The table below lists the formation energy and volume per atom of 17 crystals of space group Imm2. All values were calculated with PBEsol in VASP.

| crystal | formation energy (eV/atom) | volume per atom (Å³) |
|---|---|---|
| TiTaSiC3 | −0.23 | 9.8 |
| Ti3GeO4 | −2.24 | 10.6 |
| Fe3Ru | 0.05 | 10.8 |
| HfTi2MoO8 | −2.91 | 11.1 |
| Zr3Ge3N8 | −0.74 | 12.1 |
| Al2WB2 | 0.12 | 12.4 |
| CuIrF8 | −1.33 | 13.3 |
| AlCu2Ag | −0.11 | 13.4 |
| CaGe6N8 | −0.31 | 13.6 |
| TiTaAl8Co2 | −0.23 | 14.3 |
| Al4B4SbAsP6 | −0.09 | 16.8 |
| Al3As2N | −0.59 | 17.8 |
| ZrHfS | −1.14 | 19.3 |
| Ge2Sn3C | 0.37 | 23.6 |
| SiGeSn2Se8 | −0.07 | 24.8 |
| Ga2InSbAs2 | −0.18 | 26.3 |
| Sr4Au4Bi2AsP | −0.78 | 26.4 |

The formation energy runs from −2.91 eV/atom for HfTi2MoO8 up to 0.37 eV/atom for Ge2Sn3C. In this table, the volume per atom and the formation energy are not related in any clear way. Ti3GeO4 and Fe3Ru are close in volume per atom, 10.6 Å³ against 10.8 Å³, yet they differ clearly in formation energy, −2.24 eV/atom against 0.05 eV/atom.